The following table gives linear thermal expansion coefficient at 300 K, mean nearest-neighbour distance and heat capacity at 300 K for 9 crystals of space group P4/mmm that contain sulfur, as calculated by Quantum ESPRESSO 7.5 at the PBEsol level.

```
crystal	linear thermal expansion at 300 K (×10⁻⁶/K)	mean nearest-neighbour distance (Å)	isobaric heat capacity at 300 K (J/(K·mol of atoms))
Y2PS	9.60	2.761	23.23
CaMgS2	17.93	2.717	23.62
La2PS	9.15	2.943	23.93
Sc2SeS	14.26	2.637	24.05
CaPbS2	14.89	2.889	24.25
Ba2SeS	13.99	3.227	24.74
Ca2TeS	21.34	3.000	24.75
LaPbS2	14.77	2.927	24.90
K4SeS	26.41	3.205	25.01
```

In most cases, the higher the heat capacity at 300 K, the larger the mean nearest-neighbour distance. Sc2SeS departs from the tendency relative to Y2PS: heat capacity at 300 K 24.05 J/(K·mol of atoms) against 23.23 J/(K·mol of atoms), mean nearest-neighbour distance 2.637 Å against 2.761 Å. Its mean nearest-neighbour distance is thus smaller although its heat capacity at 300 K is higher. Among the crystals listed, mean nearest-neighbour distance is largest for Ba2SeS and smallest for Sc2SeS, with 3.227 Å and 2.637 Å respectively.